Table of computed density of states near the Fermi level and mean nearest-neighbour distance for crystals of two elements

Below we give the density of states near the Fermi level and mean nearest-neighbour distance for 9 crystals of two elements, as calculated with PBEsol in VASP. We obtain the mean atomic mass from the chemical formula, not from the calculations.

```
crystal,structure,mean atomic mass (u),DOS within 0.2 eV of the Fermi level (states/eV per atom),mean nearest-neighbour distance (Å)
ZrC2,P6/mmm,38,0.29,2.0265
MnCo,Pmmn,57,1.54,2.3989
SiSn,Iba2,73,0.23,2.4834
FePd3,R-3m,94,0.97,2.6194
PtRu,Pmn2_1,148,1.19,2.6389
In2Au3,P-3m1,164,0.27,2.7814
ZnAl2,P-3m1,40,0.35,2.7921
HfSe2,fluorite,112,0.29,2.8007
HfTa3,Cmmm,180,1.48,2.8218
```

The mean atomic mass and the mean nearest-neighbour distance follow a common trend: where the mean atomic mass is higher, the mean nearest-neighbour distance is usually larger too. The trend does not hold for FePd3 and ZnAl2. Although the mean atomic mass of FePd3 is higher (94 u against 40 u), its mean nearest-neighbour distance is smaller (2.6194 Å against 2.7921 Å).

Another exception involves HfSe2 and In2Au3. Here In2Au3 shows the higher mean atomic mass, 164 u against 112 u, and nevertheless a smaller mean nearest-neighbour distance, 2.7814 Å against 2.8007 Å for HfSe2. HfTa3 has the largest mean nearest-neighbour distance in the table (2.8218 Å), and ZrC2 has the smallest mean nearest-neighbour distance (2.0265 Å).